For 10 films that contain oxygen I give here the band gap, electron affinity and ionisation energy. The values come from my own calculations with revPBE, run in SIESTA. The structures used here had been relaxed beforehand with PBE, not with the method of the calculations themselves.

| crystal | crystal structure | film | band gap (eV) | electron affinity (eV) | ionisation energy (eV) |
|---|---|---|---|---|---|
| NiWO4(001) | P2/c | 7.4 Å | 0.6 | 6.372 | 6.93 |
| SiGeO4(100) | Cmmm | 9.2 Å | 2.2 | 5.345 | 7.59 |
| AlGaO3(100) | C2/m | 20.9 Å | 2.7 | 4.102 | 6.84 |
| NbAlO4(100) | C2/m | 5.8 Å | 3.5 | 3.837 | 7.32 |
| HfGeO4(001) | I4_1/a | 10.6 Å | 3.5 | 3.770 | 7.30 |
| Ga2O3(0001) | R-3c | 4.5 Å | 2.4 | 3.665 | 6.04 |
| SiGeN2O(100) | P2_1 | 14.5 Å | 3.0 | 3.644 | 6.61 |
| La2O3(0001) | P-3m1 | 12.4 Å | 4.1 | 1.179 | 5.28 |
| Cs2CuAgO2(010) | C2/m | 11.8 Å | 1.2 | 0.786 | 2.03 |
| LaLuO3(11-20) | P3m1 | 7.5 Å | 3.2 | 0.512 | 3.74 |

On the whole, the electron affinity is larger where the ionisation energy is higher. NbAlO4(100) has a higher ionisation energy than NiWO4(001) (7.32 eV against 6.93 eV), yet its electron affinity is smaller: 3.837 eV against 6.372 eV.